The following maximum atomic spin moment and distance to the site's neighbours of 10 point defects in crystals that contain sulfur come from calculations I ran in VASP with PBEsol.

```
crystal   crystal structure                             defect  max. spin moment of an atom (μB)  mean distance to neighbours (Å)
K2MnS2                 Ibam                           12.5% Br                             4.099                             2.71
SnS2                  I-42d         Al-doped, cell of 30 atoms                             0.069                             2.26
BaFe2S4              P6_322         Zn-doped, cell of 28 atoms                             2.788                             2.29
Mg3SeS2                P3m1          P-doped, cell of 24 atoms                             0.290                             2.53
MnS                    R-3m         Ag-doped, cell of 28 atoms                             4.036                             2.63
AgGaS2                I-42d         Ti-doped, cell of 32 atoms                             0.689                             2.32
CdSO4                Pmn2_1          P-doped, cell of 24 atoms                             0.384                             2.11
Sn3Se5S                   –  Bi-doped, sheet, cell of 27 atoms                             0.162                             2.97
Zn3SeS2                  Cm                           8.33% Sb                             0.194                             2.54
Cs2Mn3S4               Ibam                           16.7% Fe                             4.184                             2.31
```

Of all entries, Bi-doped Sn3Se5S shows the largest distance to the site's neighbours (2.97 Å) and P-doped CdSO4 the smallest (2.11 Å). The maximum atomic spin moment and the distance to the site's neighbours do not follow each other in any clear way here. Averaged over the 3 crystals that contain selenium, the distance to the site's neighbours is 2.68 Å. For the rest it is 2.38 Å.